## Calculation of minimum direct gap and volume per atom for crystals that contain tin

For 9 crystals that contain tin, the minimum direct gap and volume per atom were calculated with Quantum ESPRESSO at the rev-vdW-DF2 level. The results are given in the table. The mean atomic mass was determined from the formula of each crystal, not from the calculations.

| crystal | mean atomic mass (u) | minimum direct gap (eV) | volume per atom (Å³) |
|---|---|---|---|
| Sn2S3 (Pnma) | 66.72 | 0.54 | 23.63 |
| SnPbTe2 (Amm2) | 145.28 | 0.67 | 32.92 |
| Sr2Sn2As3Cl3 (Cm) | 74.38 | 0.65 | 28.01 |
| SnO (wurtzite) | 67.35 | 1.46 | 20.19 |
| SnPbI4 (P2/m) | 138.92 | 1.89 | 41.88 |
| SnICl (Pnma) | 93.69 | 2.42 | 31.42 |
| SnCl2 (Pnma) | 63.20 | 3.30 | 26.10 |
| ZrSnF6 (P2/c) | 40.49 | 4.10 | 13.75 |
| CdSn5O6 (P4mm) | 66.83 | 1.08 | 18.01 |

The volume per atom ranges from 13.75 Å³ for ZrSnF6 to 41.88 Å³ for SnPbI4. Crystals with a higher mean atomic mass tend to have a larger volume per atom as well. A departure from this tendency is seen for SnO and SnCl2. Although the mean atomic mass of SnO (67.35 u) is higher than that of SnCl2 (63.20 u), its volume per atom is smaller, at 20.19 Å³ against 26.10 Å³.